Crystals of space group P3m1 and their densities

We used UPET 0.3.1 with PET-MAD-S 1.6 to calculate the densities of 8 crystals of space group P3m1. The table shows the values. The column for mean atomic mass is derived from the formula alone.

```
crystal    mean atomic mass (u)  density (g/cm³)
Zn3HgTe4                  113.4             6.24
Al4InBN6                   26.5             4.18
Li6AlIn5                   53.6             4.62
In4Sb3As                  112.4             5.62
Al2PN                      24.7             2.76
In3As2N                    84.7             5.93
Ga5In3As8                  80.8             5.38
CdPbSe2                   119.4             5.87
```

The density ranges from 2.76 g/cm³ for Al2PN to 6.24 g/cm³ for Zn3HgTe4. In general, a higher density goes with a higher mean atomic mass, with some exceptions. Zn3HgTe4 and CdPbSe2 go against this tendency. The density of Zn3HgTe4 is higher (6.24 g/cm³ against 5.87 g/cm³), yet its mean atomic mass is lower (113.4 u against 119.4 u). Density is the mean atomic mass divided by the volume per atom. For CdPbSe2, the volume per atom of 33.75 Å³ is above the 30.18 Å³ of Zn3HgTe4. This more than offsets its heavier atoms, so CdPbSe2 is the less dense crystal. For the 3 crystals that contain aluminium, the mean density is 3.85 g/cm³, against 5.81 g/cm³ for the rest.